The table lists the volume per atom and density of 11 crystals of space group Cmmm that contain oxygen. All values were calculated with PET-OMat-S in UPET 0.3.1.

```
crystal     volume per atom (Å³)  density (g/cm³)
TiTa2NbO8                   11.8             7.37
NbRu3O8                     11.1             6.56
ZnPt3O6                     11.6            10.70
HfVO4                       11.5             7.04
ZrSiO4                      10.5             4.82
ZrNb2Pb3O9                  14.2             8.15
HfNb2Pb3O9                  14.1             8.90
HfTi3O8                     11.2             5.57
TaTeO                       18.9             9.51
ZrSnO4                      12.9             5.88
ZrGeO4                      11.5             5.50
```

The volume per atom is largest for TaTeO (18.9 Å³) and smallest for ZrSiO4 (10.5 Å³). On the whole, the volume per atom and the density rise together, though not in every case. ZrNb2Pb3O9 and ZnPt3O6 are an exception. ZrNb2Pb3O9 has a larger volume per atom than ZnPt3O6 (14.2 Å³ and 11.6 Å³), but a lower density (8.15 g/cm³ and 10.70 g/cm³). To get the density, divide the mean atomic mass by the volume per atom. In u and Å³, the factor 1.6605 converts the result to g/cm³. ZnPt3O6 and ZrGeO4 are almost level in volume per atom, at 11.6 Å³ and 11.5 Å³. In density they are well apart, at 10.70 g/cm³ and 5.50 g/cm³. Going down the group, the volume per atom rises at each step: ZrSiO4 10.5 Å³, ZrGeO4 11.5 Å³, ZrSnO4 12.9 Å³.